Calculations with PET-OMAD-S in UPET supplied the transverse speed of sound, formation energy and linear thermal expansion coefficient at 300 K shown here for 10 crystals that contain palladium.

```
crystal   structure  transverse speed of sound (km/s)  formation energy (eV/atom)  linear thermal expansion at 300 K (×10⁻⁶/K)
InPd      CsCl type                               1.8                       -0.53                                        17.92
Cd3Pd2        P-3m1                               1.6                       -0.30                                        16.83
LuInPd2     Heusler                               1.7                       -0.81                                        16.60
ScInPd2     Heusler                               2.0                       -0.86                                        14.96
TiAlPd2     Heusler                               2.2                       -0.77                                        14.40
AgPd3    Cu3Au type                               1.9                        0.00                                        13.75
PdSbS         P2_13                               2.2                       -0.46                                         9.88
PdIr3    Cu3Au type                               2.9                        0.16                                         9.30
NbPdSi         Pnma                               3.1                       -0.77                                         9.24
PdPtAs4      P2_1/c                               2.7                       -0.43                                         8.69
```

In general, a larger linear thermal expansion coefficient at 300 K goes with a lower transverse speed of sound in this table. InPd and Cd3Pd2 run against this tendency: InPd has the larger linear thermal expansion coefficient at 300 K of the two (17.92 ×10⁻⁶/K against 16.83 ×10⁻⁶/K), yet its transverse speed of sound is higher (1.8 km/s against 1.6 km/s). Mean transverse speed of sound: 1.8 km/s for the 3 crystals that contain indium, 2.4 km/s for the others.